## Crystals that contain titanium: transverse speed of sound, elastic constant C33, maximum zone-centre phonon frequency without LO shift and volume per atom

The table below lists the transverse speed of sound, elastic constant C33, maximum zone-centre phonon frequency without LO shift and volume per atom of 16 crystals that contain titanium, all calculated with PBEsol in the unnamed plane-wave code.

\begin{tabular}{lrrrrr}
\hline
crystal & structure & transverse speed of sound (km/s) & C33 (GPa) & max. phonon at Γ, no LO shift (cm⁻¹) & volume per atom (Å³) \\
\hline
Ti3Cu2W & P4/mmm & 2.4 & 175 & 271.65 & 14.58 \\
HfTi2C3 & I4/mmm & 4.8 & 549 & 676.63 & 10.75 \\
TiTaW2 & P4/mmm & 2.1 & 319 & 268.27 & 16.06 \\
Ti2Si3C5 & P3m1 & 5.1 & 359 & 849.51 & 11.31 \\
Ti2Al2Cu2PtRh & P-4m2 & 2.3 & 203 & 333.14 & 13.87 \\
ZrTi2NbN4 & R3m & 5.0 & 478 & 575.36 & 10.22 \\
BaTiO3 & P6\_3/mmc & 3.7 & 313 & 776.04 & 12.95 \\
Ti6NO2 & P-31m & 4.5 & 363 & 595.76 & 11.85 \\
TiB2 & P6/mmm & 7.7 & 473 & 900.60 & 8.37 \\
Ti3VC4 & I4/mmm & 6.2 & 595 & 685.69 & 9.57 \\
Mg2HfTiO6 & P4/mmm & 4.0 & 362 & 902.93 & 12.13 \\
Ti2AlRu & P3m1 & 3.0 & 282 & 334.56 & 15.41 \\
Ti5Ru4W & P4/mmm & 3.4 & 403 & 366.43 & 14.42 \\
Ti3AlN4 & R-3m & 6.2 & 549 & 715.60 & 9.08 \\
TiMo2 & I4/mmm & 3.3 & 344 & 264.46 & 15.32 \\
ZrTiNb2N4 & I-4m2 & 4.6 & 677 & 614.50 & 10.56 \\
\hline
\end{tabular}

As a rough rule in this table, the transverse speed of sound is higher for crystals whose maximum zone-centre phonon frequency without LO shift is higher, although not every pair follows it. One pair that goes against the trend is BaTiO3 and ZrTi2NbN4. The maximum zone-centre phonon frequency without LO shift is 776.04 cm⁻¹ for BaTiO3 and 575.36 cm⁻¹ for ZrTi2NbN4, while the transverse speed of sound is 3.7 km/s and 5.0 km/s, so the transverse speed of sound of BaTiO3 is lower despite its higher maximum zone-centre phonon frequency without LO shift.

TiB2 and Mg2HfTiO6 have nearly the same maximum zone-centre phonon frequency without LO shift (900.60 cm⁻¹ and 902.93 cm⁻¹), yet their transverse speed of sound differs clearly, at 7.7 km/s and 4.0 km/s. Taking only the 3 crystals that contain tungsten, the average maximum zone-centre phonon frequency without LO shift is 302.12 cm⁻¹, compared with 632.68 cm⁻¹ for those that do not. Mg2HfTiO6 has the highest maximum zone-centre phonon frequency without LO shift in the table at 902.93 cm⁻¹, while TiMo2 has the lowest at 264.46 cm⁻¹.